Computed substitution energy, change in volume per atom and distance to the site's neighbours of point defects in crystals that contain tantalum

The table below lists the substitution energy, change in volume per atom and distance to the site's neighbours of 14 point defects in crystals that contain tantalum, calculated with r2SCAN in the unnamed code.

| crystal | crystal structure | defect | substitution energy (eV) | change in volume (%) | mean distance to neighbours (Å) |
|---|---|---|---|---|---|
| Ta3CN2 | R32 | Bi-doped, cell of 24 atoms | 6.2 | 3.645 | 2.48 |
| TaV4Mo | F-43m | Nb-doped, cell of 24 atoms | 0.7 | 1.583 | 2.54 |
| TaV4Cr | F-43m | Zr-doped, cell of 24 atoms | 0.9 | 1.381 | 2.96 |
| TiTaSi4 | Amm2 | Sc-doped, cell of 30 atoms | 0.0 | 1.377 | 2.70 |
| TaAlCo2 | Heusler | Hg-doped, cell of 32 atoms | 2.6 | 1.056 | 2.66 |
| TaP | I4_1md | Zr-doped, cell of 36 atoms | −0.5 | 0.846 | 2.58 |
| Ta3Au | Pm-3n | Zr-doped, cell of 32 atoms | −0.3 | 0.655 | 3.06 |
| Ta4N5 | I4/m | O-doped, cell of 36 atoms | −1.4 | 0.221 | 2.26 |
| TaAs | I4_1md | Nb-doped, cell of 36 atoms | −0.3 | 0.083 | 2.62 |
| Ta6AlSiC4 | P-6m2 | N-doped, cell of 48 atoms | −0.4 | −0.116 | 2.23 |
| TaCr2 | cubic Laves | Mn-doped, cell of 24 atoms | 0.1 | −0.367 | 2.43 |
| Ta4NbN5 | P-6m2 | Mo-doped, cell of 40 atoms | 1.7 | −0.401 | 2.22 |
| YTaO4 | P2/c | Sc-doped, cell of 24 atoms | 0.9 | −0.859 | 2.34 |
| Ta | bcc | Cu-doped, cell of 32 atoms | 0.7 | −0.989 | 2.81 |

Of all entries, Bi-doped Ta3CN2 had the highest substitution energy (6.2 eV) and O-doped Ta4N5 the lowest (−1.4 eV). Across these crystals, the substitution energy gave no useful indication of the change in volume per atom. Each defect was neutral, and the pure elements served as the reservoir for exchanged atoms in the energies.